### Calculated density, mean nearest-neighbour distance and formation energy for crystals that contain gallium

Using SevenNet-l3i5+D3(BJ) in SevenNet 0.13.0, we calculated the density, mean nearest-neighbour distance and formation energy of 14 crystals that contain gallium, which the table below summarizes. The mean atomic mass is not a calculated result but follows directly from the chemical formula.

```
crystal         structure  density (g/cm³)  mean nearest-neighbour distance (Å)  formation energy (eV/atom)  mean atomic mass (u)
Al2GaSb3               Cc             4.70                                2.642                     -0.0872                    81
GaAuTeSe       I2_12_12_1             7.14                                2.560                     -0.1981                   118
Al2GaIn3Se4S2          Cm             4.52                                2.485                     -0.5837                    71
GaCuTeSe       I2_12_12_1             5.81                                2.462                     -0.3122                    85
Ga4SbAs4P              Cm             5.13                                2.446                     -0.1736                    73
GaS                  R-3m             3.93                                2.341                     -0.7302                    51
AlGaAg2S4            Ama2             4.29                                2.302                     -0.6076                    55
ScGaIn2O6           P-3m1             5.89                                2.047                     -2.1732                    44
GaIn2N3                Cm             6.61                                2.041                     -0.1790                    57
Ga3InN4             P-43m             6.30                                1.995                     -0.4182                    48
Ga3InO6                R3             6.57                                1.965                     -1.8216                    42
Al4GaIn3N8             P1             5.32                                1.948                     -0.7823                    40
Sc2AlGaO6           P-6m2             4.36                                1.943                     -3.0552                    28
ScAlGa2O6              R3             5.13                                1.930                     -2.5965                    31
```

Al2GaSb3 has the highest formation energy in the table, and Sc2AlGaO6 has the lowest formation energy. Crystals with a higher formation energy tend to have a higher mean atomic mass as well. Compared with GaAuTeSe, Al2GaSb3 has a higher formation energy (-0.0872 eV/atom against -0.1981 eV/atom) but a lower mean atomic mass (81 u against 118 u), contrary to the trend. The comparison of Ga4SbAs4P with GaCuTeSe gives another counterexample. Of the two, Ga4SbAs4P has the higher formation energy, -0.1736 eV/atom against -0.3122 eV/atom. Its mean atomic mass, however, is lower than that of GaCuTeSe, 73 u against 85 u. The mean formation energy is -2.6083 eV/atom among the 3 crystals that contain scandium and -0.5358 eV/atom among the rest.